Crystals of space group I4/m: calculated formation energies

The table below lists the formation energies of 14 crystals of space group I4/m, which I calculated with PBE in VASP. Mean atomic mass is fixed by the formula, so it is not a result of these calculations.

| crystal | mean atomic mass (u) | formation energy (eV/atom) |
|---|---|---|
| KBa4Fe10As10 | 75.84 | −0.51 |
| ScTiIn2O6 | 41.85 | −2.19 |
| HfTiCd2O6 | 54.72 | −2.32 |
| Ca2HfSnO6 | 47.34 | −2.78 |
| Ca2ZrNbO6 | 36.03 | −3.01 |
| Ti4NbN5 | 35.44 | −1.60 |
| Ni4Mo | 66.14 | −0.09 |
| Ta5Fe4Sn4 | 123.31 | 0.15 |
| Mg4CdO5 | 28.96 | −2.32 |
| VO2 | 27.65 | −2.33 |
| V5CN4 | 32.27 | −0.91 |
| ErNi4P4 | 58.44 | −0.56 |
| Ca2ScNbO6 | 31.40 | −3.12 |
| Ba2CuWO6 | 61.80 | −2.26 |

- Crystals with a higher mean atomic mass tend to have a higher formation energy as well, though not in every case.
- One exception is HfTiCd2O6: its mean atomic mass is higher than that of V5CN4 (54.72 u against 32.27 u), yet its formation energy is lower (−2.32 eV/atom against −0.91 eV/atom).
- Ca2ZrNbO6 and Mg4CdO5 do not follow the tendency either. With 36.03 u against 28.96 u, Ca2ZrNbO6 has the higher mean atomic mass, but its formation energy is lower, at −3.01 eV/atom compared with −2.32 eV/atom for Mg4CdO5.